## Computed longitudinal speed of sound and Debye temperature of crystals of four elements

For 8 crystals of four elements, the table gives the longitudinal speed of sound and Debye temperature. These values come from calculations with CHGNet 0.3.0, carried out in the chgnet package.

```json
[
  {"crystal": "AgSn2SbO6", "structure": "R3", "longitudinal speed of sound (km/s)": 4.20, "elastic Debye temperature (K)": 271.5},
  {"crystal": "Sr3CoIrO6", "structure": "R-3c", "longitudinal speed of sound (km/s)": 4.42, "elastic Debye temperature (K)": 296.1},
  {"crystal": "ZnCdNi4O8", "structure": "I-4m2", "longitudinal speed of sound (km/s)": 4.96, "elastic Debye temperature (K)": 325.0},
  {"crystal": "Mg2CrSeO8", "structure": "Amm2", "longitudinal speed of sound (km/s)": 5.00, "elastic Debye temperature (K)": 394.2},
  {"crystal": "BaCaMn2O6", "structure": "P4/mmm", "longitudinal speed of sound (km/s)": 5.10, "elastic Debye temperature (K)": 311.9},
  {"crystal": "VPbNO2", "structure": "P4/mmm", "longitudinal speed of sound (km/s)": 5.53, "elastic Debye temperature (K)": 422.1},
  {"crystal": "La2TiNiO6", "structure": "P4/mmm", "longitudinal speed of sound (km/s)": 5.99, "elastic Debye temperature (K)": 412.9},
  {"crystal": "Ca3TiCoO6", "structure": "R-3c", "longitudinal speed of sound (km/s)": 6.42, "elastic Debye temperature (K)": 488.9}
]
```

- The longitudinal speed of sound spans from 4.20 km/s for AgSn2SbO6 up to 6.42 km/s for Ca3TiCoO6.
- If we compare the Debye temperature with the longitudinal speed of sound, we find that the two rise together for the most part.
- ZnCdNi4O8 does not fit this tendency: its Debye temperature is higher than that of BaCaMn2O6 (325.0 K against 311.9 K), yet its longitudinal speed of sound is lower (4.96 km/s against 5.10 km/s).